### Calculated values of distance to the site's neighbours and change in volume per atom for a set of germanium-doped crystals

For this table we calculated the distance to the site's neighbours and change in volume per atom of 11 germanium-doped crystals, using GFN1-xTB as implemented in tblite.

```
crystal,crystal structure,defect,mean distance to neighbours (Å),change in volume (%)
Al2GaIn2P5,R3m,"Ge-doped, cell of 40 atoms",2.3959,-0.647
Si5SnC6,Cm,"Ge-doped, cell of 24 atoms",2.0003,0.618
Ti2CN,P4/mmm,"Ge-doped, cell of 32 atoms",2.3875,5.423
Sn,diamond,"Ge-doped, cell of 32 atoms",2.6556,-1.355
GaAs,zinc blende,"Ge-doped, cell of 32 atoms",2.6051,0.694
BN,wurtzite,"Ge-doped, cell of 36 atoms",1.9290,6.166
AlGa4As5,Imm2,"Ge-doped, cell of 30 atoms",2.5770,1.218
Al3AsP2,I-4m2,"Ge-doped, cell of 30 atoms",2.5639,0.865
Al3BAs4,Amm2,"Ge-doped, cell of 32 atoms",2.6665,2.946
Al2AsP,R3m,"Ge-doped, +4.5% biaxial strain in the (0001) plane, cell of 28 atoms",2.5648,-0.622
Al4InAs2P3,Imm2,"Ge-doped, cell of 30 atoms",2.5368,0.113
```

- Knowing the distance to the site's neighbours of a crystal here tells you little about its change in volume per atom.
- Grouping the rows helps here: the crystals that contain arsenic, 6 in all, have a mean distance to the site's neighbours of 2.5857 Å, and the others have a mean of 2.2737 Å.
- With a distance to the site's neighbours of 2.3959 Å for Ge-doped Al2GaIn2P5 and 2.3875 Å for Ge-doped Ti2CN, the two are almost equal in distance to the site's neighbours. Their change in volume per atom values, -0.647 % and 5.423 %, are not.